In the following table, 6 crystals of four elements are compared by their transverse speed of sound and mean nearest-neighbour distance. These values come from calculations with RPBE in SIESTA.

```
crystal,structure,transverse speed of sound (km/s),mean nearest-neighbour distance (Å)
TaNbAg2O6,R3,2.080,2.059
Na2TaNbO6,P4/mmm,4.431,2.163
Y2ScInN4,P2/m,4.062,2.375
CdHgSeS,P3m1,1.519,2.655
ZnCd2Te2S,P3m1,1.608,2.706
Cs2LaAgCl6,Fm-3m,1.345,3.041
```

Cs2LaAgCl6 has the largest mean nearest-neighbour distance in the table (3.041 Å), while the smallest mean nearest-neighbour distance belongs to TaNbAg2O6 (2.059 Å). Crystals with a larger mean nearest-neighbour distance mostly have a lower transverse speed of sound, although this is a tendency and not a strict rule. Na2TaNbO6 departs from this tendency: its mean nearest-neighbour distance is larger than that of TaNbAg2O6 (2.163 Å against 2.059 Å), yet its transverse speed of sound is higher (4.431 km/s against 2.080 km/s). The calculations describe the crystals as they would be, but they do not show whether all of them can be made. Some exist only on paper.